### Summary of computed density, formation energy, effective electron mass and band gap for crystals that contain zinc

Calculations with r2SCAN, carried out in the unnamed plane-wave code, gave the density, formation energy, effective electron mass and band gap of 7 crystals that contain zinc shown in the table.

```
crystal,density (g/cm³),formation energy (eV/atom),electron mass (mₑ),band gap (eV)
Zn3Hg3Se2S4 (P3m1),6.31,-0.55,0.08,0.6
Zn4AlInO7 (P6_3/mmc),5.73,-1.99,0.26,1.8
Ta2ZnCd3N6 (C2/m),9.60,-0.33,0.67,1.4
MgZn3Te2Se2 (C2),4.95,-0.82,0.14,2.0
Mg2Zn3CdO6 (R3),5.04,-1.96,0.25,1.7
MgZnSiGeO6 (R3),5.11,-2.36,0.36,4.5
MnZnF6 (Fm-3m),3.54,-2.63,0.99,2.6
```

With 9.60 g/cm³, Ta2ZnCd3N6 showed the highest density of all entries. At the other end, the density of MnZnF6 was 3.54 g/cm³. Crystals with a larger band gap generally had a lower density, although the trend was not strict. The trend was broken by MgZnSiGeO6 and MgZn3Te2Se2: although the band gap was larger for MgZnSiGeO6 (4.5 eV) than for MgZn3Te2Se2 (2.0 eV), the density of MgZnSiGeO6 was higher, at 5.11 g/cm³ against 4.95 g/cm³.